**Table of calculated band gaps: crystals of four elements**

This table gives calculated values, not measured ones: the band gaps of 12 crystals of four elements, obtained with PBE0@PBE in GPAW 26.7.0. A relaxation with PBE precedes these calculations and supplies the crystal structures. The formula alone fixes the mean atomic mass, so this column is not a calculated result.

```
crystal,band gap (eV),mean atomic mass (u)
CaLaAlO4 (I4mm),5.7,38.6
LaAl2BiO6 (P4/mmm),5.0,49.8
K2TaNbO6 (Imm2),4.7,44.8
Na6IClO2 (P4/mmm),4.2,33.2
SrHfMoO6 (F-43m),3.8,50.9
SiGeSnS6 (Cc),3.4,45.8
K2Ca2SbAs (P4mm),2.6,59.2
Y4MgZnSe8 (F-43m),2.3,76.9
ZnCd5Se5S (Pm),2.1,87.9
Ga2In2AsP3 (Amm2),1.8,67.1
Mg2CdAsP (P3m1),1.7,53.4
Ge2BiSbTe5 (Cm),1.4,123.8
```

The largest band gap belongs to CaLaAlO4 (5.7 eV), the smallest to Ge2BiSbTe5 (1.4 eV). Ranking the crystals by band gap and by mean atomic mass gives broadly opposite orders, with a larger band gap usually meaning a lower mean atomic mass.

Counter to this tendency, the mean atomic mass of Y4MgZnSe8 (76.9 u) is higher than that of Mg2CdAsP (53.4 u), even though the band gap of Y4MgZnSe8 is larger (2.3 eV vs 1.7 eV). LaAl2BiO6 and Na6IClO2 also depart from the tendency: LaAl2BiO6 has the larger band gap (5.0 eV against 4.2 eV), yet its mean atomic mass is higher (49.8 u against 33.2 u).